## The volume per atom and density of crystals with the rock-salt structure

For 9 crystals with the rock-salt structure, the volume per atom and density come from calculations with PBE in VASP 6.6.1. The table collects them. The mean atomic mass comes from the formula, not from the calculations.

| crystal | mean atomic mass (u) | volume per atom (Å³) | density (g/cm³) |
|---|---|---|---|
| AgAu | 152 | 20.83 | 12.2 |
| TaF | 100 | 13.84 | 12.0 |
| BiSe | 144 | 29.30 | 8.2 |
| BiTe | 168 | 34.34 | 8.1 |
| BiS | 121 | 26.38 | 7.6 |
| BeMo | 52 | 12.27 | 7.1 |
| BaTl | 171 | 47.76 | 5.9 |
| FeSi | 42 | 13.08 | 5.3 |
| NaV | 37 | 26.91 | 2.3 |

- As a tendency, the volume per atom is larger in crystals whose mean atomic mass is higher.
- TaF and NaV break the tendency. With 100 u, TaF has a higher mean atomic mass than NaV, which has 37 u. Yet the volume per atom of TaF, 13.84 Å³, is smaller than that of NaV, 26.91 Å³.
- Consider the series BiS 26.38 Å³, BiSe 29.30 Å³, BiTe 34.34 Å³. One element moves down its group, and the volume per atom goes up each time.
- At the top of the range in volume per atom is BaTl, with 47.76 Å³. At the bottom is BeMo, with 12.27 Å³.